A table of calculated ionisation energy, electron affinity, minimum direct gap and surface energy for films with (010) faces

Calculations with PW91 in SIESTA gave the ionisation energy, electron affinity, minimum direct gap and surface energy for 6 films with (010) faces, which are tabulated below.

```
crystal,crystal structure,film,ionisation energy (eV),electron affinity (eV),minimum direct gap (eV),surface energy (J/m²)
Au2O3(010),Fdd2,9.7 Å,6.488,6.321,0.20,1.2
TaInO4(010),P2/c,5.8 Å,7.180,4.565,2.69,0.7
CuSbS2(010),Pnma,9.6 Å,4.990,4.344,0.92,0.3
GaIn2Sb3(010),Imm2,13.8 Å,4.351,4.078,0.27,0.4
YTaO4(010),P2/c,5.4 Å,7.471,2.835,4.64,0.6
BaSbBr(010),Fdd2,5.1 Å,3.455,2.681,0.82,0.3
```

Across the table, the electron affinity and the surface energy mostly increased together. The comparison of CuSbS2(010) with YTaO4(010) ran counter to this: an electron affinity of 4.344 eV against 2.835 eV came with a surface energy of 0.3 J/m² against 0.6 J/m², so the surface energy of CuSbS2(010) was lower. For the 3 crystals that contain oxygen, the mean surface energy came to 0.8 J/m². For the remaining crystals it came to 0.3 J/m².